**The transverse speed of sound and lattice parameter c of crystals of space group R3 that contain oxygen**

What follows is a table of 11 crystals of space group R3 that contain oxygen, each given with its transverse speed of sound and lattice parameter c. None of these figures was measured: they come from calculations with r2SCAN, carried out in the unnamed code.

```
crystal,transverse speed of sound (km/s),c (Å)
Y2AlGaO6,3.895,12.8181
ScAl3O6,5.647,13.2224
ScAl2InO6,4.580,13.2604
Al3InO6,4.909,13.3108
ScAl2GaO6,4.928,13.4983
MgZnSi2O6,4.929,13.6796
YScGa2O6,3.777,14.0123
LuSc2AlO6,3.972,14.0834
ScGaIn2O6,3.573,14.1751
Mg2Zn3CdO6,2.793,15.6716
La4Y2O9,2.443,18.1224
```

Among these crystals, ScAl3O6 has the highest transverse speed of sound, at 5.647 km/s, and La4Y2O9 the lowest, at 2.443 km/s. The table points to an inverse tendency: the transverse speed of sound mostly declines as the lattice parameter c grows. The tendency does not hold everywhere. For MgZnSi2O6, the lattice parameter c is 13.6796 Å, above the 12.8181 Å of Y2AlGaO6, but the transverse speed of sound of MgZnSi2O6, 4.929 km/s, is higher than that of Y2AlGaO6, 3.895 km/s.